The table lists the formation energy, mean nearest-neighbour distance and density of 11 crystals of space group Cm that contain palladium, calculated with PBEsol in VASP. The mean atomic mass is given for reference. It comes from the formula, not from the calculations.

\begin{tabular}{lrrrr}
\hline
crystal & formation energy (eV/atom) & mean nearest-neighbour distance (Å) & density (g/cm³) & mean atomic mass (u) \\
\hline
Fe3Co3Ni4Pd2 & 0.0486 & 2.4788 & 9.62 & 66 \\
Fe2NiPdB2 & -0.2022 & 2.1093 & 8.72 & 50 \\
FePd3B4 & -0.1161 & 1.9377 & 8.69 & 52 \\
NiPd7B4 & -0.2512 & 2.0537 & 9.70 & 71 \\
In4Ag6AuPd & -0.1411 & 2.8575 & 10.86 & 117 \\
FeCoPd4 & -0.0130 & 2.5857 & 11.05 & 90 \\
Pd8Si5Ge3 & -0.5709 & 2.4471 & 8.35 & 76 \\
Ba3Pd6SbAs2P3 & -0.7775 & 2.6366 & 7.33 & 94 \\
NiPd6PtSi4Ge4 & -0.5436 & 2.4244 & 9.01 & 81 \\
Ni2PdPt2 & -0.0314 & 2.6020 & 15.42 & 123 \\
Ni7PdSi8 & -0.5808 & 2.2800 & 6.32 & 46 \\
\hline
\end{tabular}

Crystals with a higher density mostly have a higher formation energy as well. Compare NiPd7B4 and FePd3B4. The density is 9.70 g/cm³ for NiPd7B4 and 8.69 g/cm³ for FePd3B4, and the formation energy is -0.2512 eV/atom for NiPd7B4 and -0.1161 eV/atom for FePd3B4. The crystal with the higher density thus has the lower formation energy, against the tendency. The formation energy is highest for Fe3Co3Ni4Pd2, at 0.0486 eV/atom, and lowest for Ba3Pd6SbAs2P3, at -0.7775 eV/atom.